Crystals that contain tantalum: density, mean nearest-neighbour distance and density of states near the Fermi level

Using r2SCAN in the unnamed code, the density, mean nearest-neighbour distance and density of states near the Fermi level were calculated for 19 crystals that contain tantalum, and these values make up the table below.

```
crystal     structure  density (g/cm³)  mean nearest-neighbour distance (Å)  DOS within 0.2 eV of the Fermi level (states/eV per atom)
Ta3CN2           Amm2           13.882                                 2.09                                                       0.21
Ta2Mo2CN        I-4m2           12.577                                 2.11                                                       0.43
TiTaVC2           R3m            8.715                                 2.11                                                       0.37
TaSi2Ge2C        P3m1            6.490                                 2.18                                                       0.31
Ta2WN3          P-6m2           15.388                                 2.21                                                       0.35
TaNbN2           Pmm2           11.583                                 2.22                                                       0.04
Hf2TaC2N         P3m1           13.530                                 2.24                                                       0.25
TiTaAlC        P6_3mc            7.936                                 2.31                                                       0.32
Ta2SiC           Pmm2           11.564                                 2.36                                                       0.52
Ti2TaSi2       P4/mbm            7.270                                 2.50                                                       0.41
TaSbS2          P-6m2            7.295                                 2.54                                                       0.25
Ta2Si       CdI2 type           12.324                                 2.55                                                       0.36
TaAlNiRu         P4mm           10.952                                 2.59                                                       0.89
ZrTiTa2Si4       Pmm2            7.962                                 2.60                                                       0.45
TaSi        CsCl type           11.274                                 2.71                                                       0.75
TaRu           P4/mmm           14.880                                 2.74                                                       0.91
TaPd3          I4/mmm           13.681                                 2.75                                                       0.34
Ta4W             I4/m           17.141                                 2.78                                                       1.00
TiTa2Al        P4/mmm           10.703                                 2.81                                                       1.08
```

The two ends of the range of density are Ta4W, with the highest density of 17.141 g/cm³, and TaSi2Ge2C, with the lowest density of 6.490 g/cm³. There is no clear link between the density and the density of states near the Fermi level in the data collected here.